### Calculated effective hole mass, minimum direct gap and mean nearest-neighbour distance of crystals of three elements

For 7 crystals of three elements, the effective hole mass, minimum direct gap and mean nearest-neighbour distance were calculated with SOGGA11 using VASP, and the results are given in the table.

| crystal | hole mass (mₑ) | minimum direct gap (eV) | mean nearest-neighbour distance (Å) |
|---|---|---|---|
| CaTiO3 (I4/mcm) | 1.930 | 2.312 | 2.064 |
| Sr2TiO4 (I4/mmm) | 1.808 | 2.147 | 2.155 |
| ScInN2 (P4/nmm) | 0.530 | 0.819 | 2.250 |
| Hf3SnS8 (P2) | 0.504 | 0.914 | 2.518 |
| Ca2AuP (Heusler) | 0.095 | 0.372 | 3.142 |
| Sr2AuP (Heusler) | 0.173 | 0.916 | 3.320 |
| Ba2AuP (Heusler) | 0.252 | 0.924 | 3.439 |

Values of the minimum direct gap range from 0.372 eV for Ca2AuP to 2.312 eV for CaTiO3. A broad positive relation between minimum direct gap and effective hole mass is seen: the crystals with a larger minimum direct gap mostly show a larger effective hole mass. An exception to this tendency is provided by Sr2AuP and ScInN2: Sr2AuP has the larger minimum direct gap of the two (0.916 eV against 0.819 eV), yet its effective hole mass (0.173 mₑ) is smaller than that of ScInN2 (0.530 mₑ).